This section reports calculated Poisson's ratio and shear modulus for 9 crystals that contain molybdenum. All values come from PBEsol calculations carried out in the unnamed plane-wave code.

```
crystal     structure  Poisson's ratio  shear modulus (GPa)
AlMoC2          P-6m2            0.326                 91.2
WMoSiN           Pmm2            0.336                 99.5
Ta5Mo3N8         Amm2            0.280                188.8
CrRe2MoO12     I4/mmm            0.284                116.5
TaV2MoC4         C2/m            0.239                208.6
NbAlMoC         P-6m2            0.231                127.0
CuPtMo2          Pmm2            0.355                 85.3
TaMo2CN2        P-6m2            0.229                245.9
TaAlMoC         P-6m2            0.234                130.7
```

On balance, a higher Poisson's ratio goes with a lower shear modulus in this set. One departure from the trend involves Ta5Mo3N8 and NbAlMoC. The Poisson's ratio is 0.280 for Ta5Mo3N8 and 0.231 for NbAlMoC, whereas the shear modulus is 188.8 GPa and 127.0 GPa respectively, so the shear modulus of Ta5Mo3N8 is higher despite its higher Poisson's ratio. NbAlMoC and TaMo2CN2 are practically level in Poisson's ratio, with 0.231 and 0.229, yet their shear modulus differs clearly, being 127.0 GPa for the former and 245.9 GPa for the latter. Averaged over the 5 crystals that contain carbon, the Poisson's ratio is 0.252. For the remaining crystals the average is 0.314. In terms of Poisson's ratio, CuPtMo2 (0.355) and TaMo2CN2 (0.229) mark the two ends of the range.